These 13 crystals that contain arsenic are listed with their density and volume per atom, which we calculated with revPBE in Quantum ESPRESSO 7.5. Unlike the other columns, the mean atomic mass is fixed by the formula rather than calculated.

\begin{tabular}{lrrrr}
\hline
crystal & structure & density (g/cm³) & mean atomic mass (u) & volume per atom (Å³) \\
\hline
GaInAs2 & P-4m2 & 5.103 & 83.6 & 27.2 \\
B4AsN3 & P-43m & 4.210 & 20.0 & 7.9 \\
Ga2AsN & P3m1 & 5.361 & 57.1 & 17.7 \\
In3SbAsP & P3m1 & 5.044 & 95.4 & 31.4 \\
NiAs & NiAs type & 7.452 & 66.8 & 14.9 \\
MoAs & I4\_1md & 8.537 & 85.4 & 16.6 \\
Al3SbAsP & P3m1 & 3.418 & 51.4 & 25.0 \\
BAs & zinc blende & 5.035 & 42.9 & 14.1 \\
InAs & zinc blende & 5.202 & 94.9 & 30.3 \\
B2AsN & P-4m2 & 4.716 & 27.6 & 9.7 \\
B3SbAsP & P3m1 & 4.866 & 43.3 & 14.8 \\
GaAs & zinc blende & 4.954 & 72.3 & 24.2 \\
Ga3SbAsP & P3m1 & 4.784 & 72.8 & 25.3 \\
\hline
\end{tabular}

As the volume per atom goes up, the mean atomic mass mostly goes up with it. Compare Al3SbAsP and MoAs. The volume per atom of Al3SbAsP is larger (25.0 Å³ against 16.6 Å³), but its mean atomic mass is lower (51.4 u against 85.4 u).

In3SbAsP has the largest volume per atom in the table, 31.4 Å³, while B4AsN3 has the smallest, 7.9 Å³. For the 3 crystals that contain indium, the mean volume per atom comes to 29.6 Å³. The others average 17.0 Å³.